Calculated change in volume per atom, substitution energy, distance to the site's neighbours and maximum gap near the Fermi level of point defects in crystals that contain barium

The following data cover 11 point defects in crystals that contain barium. Their change in volume per atom, substitution energy, distance to the site's neighbours and maximum gap near the Fermi level were calculated with r2SCAN+rVV10, using the unnamed plane-wave code.

| crystal | crystal structure | defect | change in volume (%) | substitution energy (eV) | mean distance to neighbours (Å) | max. gap near the Fermi level (eV) |
|---|---|---|---|---|---|---|
| BaTiO3 | P4mm | Sr-doped, cell of 40 atoms | −1.01 | −0.12 | 2.7886 | 2.24 |
| BaLa2PdO5 | P4/mbm | Fe-doped, cell of 36 atoms | −0.05 | −0.91 | 1.9581 | 1.34 |
| Ba2MgAs2 | Cmc2_1 | Cs-doped, cell of 30 atoms | 0.96 | 2.77 | 3.5036 | 1.25 |
| BaO2 | I4/mmm | B-doped, cell of 24 atoms | 3.56 | 3.20 | 1.2935 | 2.15 |
| BaSi2 | Pnma | Zn-doped, cell of 48 atoms | −0.04 | 1.28 | 2.7132 | 0.76 |
| BaAl2O4 | P6_322 | P-doped, cell of 42 atoms | 5.43 | 7.34 | 2.2897 | 2.96 |
| BaSr2Ti3O9 | P-3m1 | Sc-doped, cell of 30 atoms | 2.65 | 1.73 | 2.0608 | 2.60 |
| Ba3P4 | Fdd2 | Y-doped, cell of 28 atoms | −3.23 | 0.57 | 3.0697 | 0.63 |
| Ba2SnO4 | I4/mmm | Pb-doped, cell of 35 atoms | 1.54 | 2.88 | 2.1511 | 2.86 |
| Ba2In2O5 | Ima2 | Cd-doped, cell of 36 atoms | 0.32 | 2.73 | 2.2685 | 1.34 |
| BaZrO3 | I4/mcm | Y-doped, cell of 40 atoms | 1.67 | 3.30 | 2.2064 | 3.87 |

Where the change in volume per atom is larger, the maximum gap near the Fermi level is generally larger too. The tendency does not hold for Cs-doped Ba2MgAs2 and Sr-doped BaTiO3. Here the crystal with the larger change in volume per atom, Cs-doped Ba2MgAs2 (0.96 % against −1.01 %), has the smaller maximum gap near the Fermi level (1.25 eV against 2.24 eV). The mean maximum gap near the Fermi level is 2.42 eV for the 8 crystals that contain oxygen and 0.88 eV for the remainder.